### A table of point defects in crystals that contain sulfur: distance to the site's neighbours and change in volume per atom

Using PET-MAD-S 1.6+D3(BJ) in UPET 0.3.1, we calculated the distance to the site's neighbours and change in volume per atom of 7 point defects in crystals that contain sulfur, and the results are collected in the table below.

```
crystal    crystal structure                      defect  mean distance to neighbours (Å)  change in volume (%)
ZrHfSeS3                P3m1  Cl-doped, cell of 24 atoms                           2.6813                -0.873
Hf2PtSnS8               P2/m                    6.25% As                           2.6634                -1.516
WTeS                     R3m  As-doped, cell of 36 atoms                           2.5467                 0.179
SnS2                  P6_3mc                      25% Se                           2.5404                -2.131
Cd4Se3S                P-43m   P-doped, cell of 32 atoms                           2.4769                 0.207
WMoSe3S               Pmn2_1                     16.7% P                           2.4302                -2.391
GeSeS                   P3m1   P-doped, cell of 27 atoms                           2.3813                -0.547
```

There is no obvious pattern linking the distance to the site's neighbours to the change in volume per atom in this set. With a distance to the site's neighbours of 2.5467 Å, As-doped WTeS nearly matches SnS2 with 25% Se at 2.5404 Å, yet the two part company on change in volume per atom, with 0.179 % and -2.131 %. For distance to the site's neighbours, Cl-doped ZrHfSeS3 sits at the upper end of the table with 2.6813 Å and P-doped GeSeS at the lower end with 2.3813 Å.